### Films with (110) faces: calculated electron affinity, ionisation energy and surface energy

For each of 9 films with (110) faces, the electron affinity, ionisation energy and surface energy were calculated using r2SCAN as implemented in VASP, and the results are collected in the following table.

```
crystal         crystal structure    film  electron affinity (eV)  ionisation energy (eV)  surface energy (J/m²)
CuPN2(110)                  I-42d   7.7 Å                    4.05                    5.70                  1.651
Ge2N2O(110)                Cmc2_1   9.8 Å                    4.30                    6.79                  1.506
MgZnO2(110)                P4/mmm  17.0 Å                    2.65                    4.61                  0.944
MgSnAs2(110)                I-42d   8.6 Å                    4.28                    5.40                  0.665
In2SbAs(110)                I-42d  11.2 Å                    4.01                    4.91                  0.508
Na3Bi(110)                  Fm-3m  13.4 Å                    3.42                    3.53                  0.416
NaLiSiH6(110)               F-43m   7.5 Å                    2.56                    4.82                  0.415
SnS2(110)                   I-42d   6.1 Å                    5.33                    6.77                  0.381
Cs2TlMoF6(110)              Fm-3m  10.1 Å                    2.20                    3.54                  0.274
```

The electron affinity ranges from 2.20 eV for Cs2TlMoF6(110) to 5.33 eV for SnS2(110). On the whole, the electron affinity tends to be larger where the ionisation energy is higher. NaLiSiH6(110) and Na3Bi(110) provide a counterexample. The ionisation energy of NaLiSiH6(110) is higher (4.82 eV against 3.53 eV), but the electron affinity of NaLiSiH6(110) is smaller (2.56 eV against 3.42 eV). In2SbAs(110) (4.91 eV) and NaLiSiH6(110) (4.82 eV) differ little in ionisation energy. Their electron affinities, 4.01 eV and 2.56 eV, are however clearly distinct.